### Table of volume per atom, c-axis Drude plasma energy, density and formation energy for crystals that contain aluminium

Calculations with LDA in VASP 6.6.1 gave the volume per atom, c-axis Drude plasma energy, density and formation energy shown here for 9 crystals that contain aluminium.

| crystal | structure | volume per atom (Å³) | c-axis Drude plasma energy (eV) | density (g/cm³) | formation energy (eV/atom) |
|---|---|---|---|---|---|
| AlCuPt | P3m1 | 13.56 | 7.8 | 11.7 | -0.35 |
| TiAl2Pt | P4/mmm | 14.74 | 4.0 | 8.4 | -0.73 |
| Al2CoRu | P4/mmm | 12.03 | 4.8 | 7.4 | -0.66 |
| AlNiCu | P3m1 | 11.70 | 7.0 | 7.1 | -0.15 |
| TiAl2Rh | P3m1 | 14.84 | 3.2 | 5.7 | -0.39 |
| TiAl2Ag | P3m1 | 15.75 | 3.6 | 5.5 | -0.07 |
| TiAl2Ni | P4/mmm | 13.35 | 4.4 | 5.0 | -0.59 |
| Al2Ni | P-3m1 | 13.20 | 6.6 | 4.7 | -0.33 |
| TiAl | P4/mmm | 15.36 | 4.6 | 4.0 | -0.43 |

TiAl2Rh has the lowest c-axis Drude plasma energy in the table, at 3.2 eV. The highest c-axis Drude plasma energy, 7.8 eV, is found for AlCuPt. A larger volume per atom mostly goes with a lower c-axis Drude plasma energy in this set. The tendency does not hold in every case. Compare AlCuPt and Al2CoRu: the former has the larger volume per atom (13.56 Å³ against 12.03 Å³), but its c-axis Drude plasma energy is higher (7.8 eV against 4.8 eV). Volume per atom: 15.36 Å³ (TiAl) against 14.74 Å³ (TiAl2Pt). C-axis Drude plasma energy: 4.6 eV (TiAl) against 4.0 eV (TiAl2Pt). Here too the volume per atom of TiAl is larger and its c-axis Drude plasma energy is higher, contrary to the tendency. TiAl2Ni and Al2Ni have nearly the same volume per atom (13.35 Å³ and 13.20 Å³), but their c-axis Drude plasma energy differs clearly: 4.4 eV and 6.6 eV. Among the 5 crystals that contain titanium, the c-axis Drude plasma energy averages 4.0 eV. The other crystals average 6.5 eV. LDA usually gives volumes slightly smaller than measured, and therefore densities slightly too high.